Formation energy, mean nearest-neighbour distance and density of crystals that contain magnesium

Calculations with PET-OMAD-S in UPET 0.3.1 give the formation energy, mean nearest-neighbour distance and density shown here. The set holds 14 crystals that contain magnesium.

```
crystal       structure  formation energy (eV/atom)  mean nearest-neighbour distance (Å)  density (g/cm³)
MgInBr3            Pnma                       -1.26                                2.745             4.54
Mg2TeS               Cm                       -1.08                                2.541             3.15
Mg4Si2GeSnN8         P1                       -0.92                                1.869             4.05
MgCdSe2          P6_3mc                       -0.89                                2.590             4.50
MgPt              P2_13                       -0.65                                2.633            11.47
RbMgBi           P4/nmm                       -0.49                                3.242             5.04
MgAg2SnSe4        I-42m                       -0.44                                2.579             5.24
MgCu2Te2          P-4m2                       -0.22                                2.662             5.82
Mg5Au               R32                       -0.19                                3.007             4.47
MgPb               C2/m                       -0.08                                3.132             7.58
MgIn2              Cmmm                       -0.05                                3.014             5.92
SrMg2              Cmcm                       -0.03                                3.244             2.44
Sr5Mg               R32                        0.04                                3.987             2.78
MgNb3             Fm-3m                        0.24                                2.847             7.08
```

- Formation energy spans from -1.26 eV/atom for MgInBr3 to 0.24 eV/atom for MgNb3. So MgNb3 has the highest formation energy and MgInBr3 the lowest formation energy.
- Crystals with a larger mean nearest-neighbour distance mostly have a higher formation energy as well. The trend is not strict.
- Not every crystal fits. MgInBr3 has a larger mean nearest-neighbour distance than MgAg2SnSe4 (2.745 Å against 2.579 Å), but a lower formation energy (-1.26 eV/atom against -0.44 eV/atom).
- Mg2TeS and MgAg2SnSe4 have nearly the same mean nearest-neighbour distance, 2.541 Å and 2.579 Å. Their formation energy differs clearly: -1.08 eV/atom against -0.44 eV/atom.